# Results for crystals of space group P6_3mc: density and c-axis lattice thermal conductivity at 300 K

Listed below are 7 crystals of space group P6_3mc with their density and c-axis lattice thermal conductivity at 300 K. All values were computed with PET-OMat-S using UPET 0.3.1.

| crystal | density (g/cm³) | c-axis lattice thermal conductivity at 300 K (W/(m K)) |
|---|---|---|
| SiC | 3.2 | 252.2 |
| GaAl3N4 | 3.9 | 104.3 |
| Al3BN4 | 3.3 | 81.4 |
| AlB3N4 | 3.4 | 64.8 |
| LiBeSb | 4.5 | 13.3 |
| CdZnS2 | 4.3 | 9.4 |
| ZnHgS2 | 5.9 | 1.8 |

A higher density generally goes with a lower c-axis lattice thermal conductivity at 300 K. Compare GaAl3N4 and Al3BN4. The density is higher for GaAl3N4 (3.9 g/cm³) than for Al3BN4 (3.3 g/cm³), while the c-axis lattice thermal conductivity at 300 K is higher for GaAl3N4 (104.3 W/(m K)) than for Al3BN4 (81.4 W/(m K)).